We calculate the maximum atomic spin moments of 11 crystals that contain praseodymium. We use PBE and run the calculations in FLEUR. The table below shows the results. The geometries are those relaxed with PBEsol, not with the method used for the values. Mean atomic mass is a property of the formula. It is not an output of the calculations.

```
crystal            mean atomic mass (u)  max. spin moment of an atom (μB)
KPrH2 (P-3m1)                      45.5                              2.30
CePrH4 (R-3m)                      47.5                              2.12
PrTaTe (P4/nmm)                   149.8                              2.06
Pr2TiCdO6 (Fm-3m)                  53.8                              2.02
PrSbTe (P4/nmm)                   130.1                              1.98
PrClO (P4/nmm)                     64.1                              1.96
LiPrSO (P4/nmm)                    49.0                              1.94
PrNi2B2C (I4/mmm)                  48.7                              1.75
Pr2CuO4 (I4/mmm)                   58.5                              1.74
PrO2 (fluorite)                    57.6                              1.15
PrO2 (I4_1/amd)                    57.6                              1.13
```

PrO2 (I4_1/amd) shows the smallest maximum atomic spin moment, 1.13 μB. KPrH2 shows the largest, 2.30 μB. Compare the maximum atomic spin moment with the mean atomic mass. No clear trend links them in this set.

These calculations do not show whether all of these crystals can be made. Some of them exist only on paper.